The table lists distance to the site's neighbours and change in volume per atom for 13 point defects in crystals that contain zinc. We compute all values with r2SCAN in VASP 6.6.1.

| crystal | crystal structure | defect | mean distance to neighbours (Å) | change in volume (%) |
|---|---|---|---|---|
| ZnGeN2 | P3m1 | 25% Bi | 2.28 | 10.1 |
| MgZn3O4 | P3m1 | La-doped, cell of 32 atoms | 2.24 | 5.2 |
| ZnCuO2 | P3m1 | 11.1% Bi | 2.23 | 3.8 |
| Mg5ZnO6 | C2/m | F-doped, cell of 24 atoms | 2.23 | 3.4 |
| ZnIr2B2 | I4/mmm | Au-doped, cell of 25 atoms | 2.80 | 2.2 |
| ZnCdSe2 | P3m1 | Te-doped, cell of 32 atoms | 2.71 | 1.4 |
| LaZnHg2 | Heusler | Sn-doped, cell of 32 atoms | 3.25 | 1.2 |
| ZnHg2Te3 | Imm2 | 16.7% Bi | 2.77 | 0.9 |
| Zn2Ni3O8 | P6_3mc | N-doped, cell of 26 atoms | 1.83 | 0.2 |
| MgZn2Cd3O6 | P3m1 | 16.7% Cu | 2.02 | -0.2 |
| ZnSnSeC | I2_12_12_1 | 25% As | 2.55 | -0.6 |
| Zn4CdSe5 | R3m | S-doped, cell of 30 atoms | 2.46 | -0.9 |
| Zn4Si3GeN8 | P-4 | B-doped, cell of 32 atoms | 1.65 | -3.2 |

The change in volume per atom and the distance to the site's neighbours vary here without any clear connection. The change in volume per atom spans from -3.2 % for B-doped Zn4Si3GeN8 to 10.1 % for ZnGeN2 with 25% Bi.